This entry collects 14 selenium-doped crystals that contain arsenic. For each one I list the distance to the site's neighbours and change in volume per atom, calculated in VASP at the PBEsol level.

```
crystal     crystal structure                      defect  mean distance to neighbours (Å)  change in volume (%)
AlGa5As2N4               P3m1  Se-doped, cell of 36 atoms                             2.50                 4.543
In3AsP2                  Pmm2  Se-doped, cell of 24 atoms                             2.73                 2.406
Ga3SbAs2                 P3m1  Se-doped, cell of 24 atoms                             2.59                 1.612
K3As                 P6_3/mmc  Se-doped, cell of 24 atoms                             3.63                 1.378
Ga4Sb3As                I-42m  Se-doped, cell of 32 atoms                             2.58                 1.240
Ag3As                  P6_3cm  Se-doped, cell of 24 atoms                             2.93                 0.750
AlGa3As2N2               P3m1  Se-doped, cell of 32 atoms                             2.45                 0.744
GaInAsP                  P3m1  Se-doped, cell of 32 atoms                             2.65                 0.712
Ga3InAs4                 P3m1  Se-doped, cell of 48 atoms                             2.58                 0.567
SiAs2                    Pa-3  Se-doped, cell of 24 atoms                             2.57                 0.531
CaMg2As2                P-3m1  Se-doped, cell of 30 atoms                             2.90                 0.125
Ta2Nb2AsP3                 C2  Se-doped, cell of 32 atoms                             2.57                -0.013
In4SbAs3                P-43m  Se-doped, cell of 32 atoms                             2.74                -0.221
In3SbAs2                I-4m2  Se-doped, cell of 30 atoms                             2.75                -0.417
```

The change in volume per atom runs from -0.417 % for Se-doped In3SbAs2 up to 4.543 % for Se-doped AlGa5As2N4. I find no clear relation between the distance to the site's neighbours and the change in volume per atom in this table. The distance to the site's neighbours hardly separates Se-doped In3AsP2 from Se-doped In3SbAs2 (2.73 Å against 2.75 Å), while the change in volume per atom does: 2.406 % against -0.417 %.